### Values of density and volume per atom in crystals of space group Pmmn

Below are calculated density and volume per atom for 10 crystals of space group Pmmn. The values come from PET-MAD-S 1.6 calculations run in UPET. The column for mean atomic mass is derived from the formula alone.

```
crystal,density (g/cm³),mean atomic mass (u),volume per atom (Å³)
Li2BrF,3.2,28.20,14.51
V2O5,3.3,25.98,12.92
Ti2CN,5.1,30.44,9.87
MgCo2O4,5.2,29.45,9.45
TiV,5.4,49.40,15.11
ScGaN2,5.7,35.67,10.38
ScInN2,6.5,46.95,11.93
TiNb,6.6,70.39,17.80
ZrHfGe2,9.2,103.74,18.74
TiTa,10.7,114.41,17.69
```

ZrHfGe2 has the largest volume per atom in the table (18.74 Å³), and MgCo2O4 has the smallest volume per atom (9.45 Å³). The mean atomic mass follows the volume per atom in most cases: a larger volume per atom, a higher mean atomic mass. Li2BrF has a larger volume per atom than ScGaN2, 14.51 Å³ against 10.38 Å³, but a lower mean atomic mass, 28.20 u against 35.67 u. This runs against the trend. With almost equal volumes per atom, 17.80 Å³ and 17.69 Å³, TiNb and TiTa still differ clearly in mean atomic mass: 70.39 u against 114.41 u.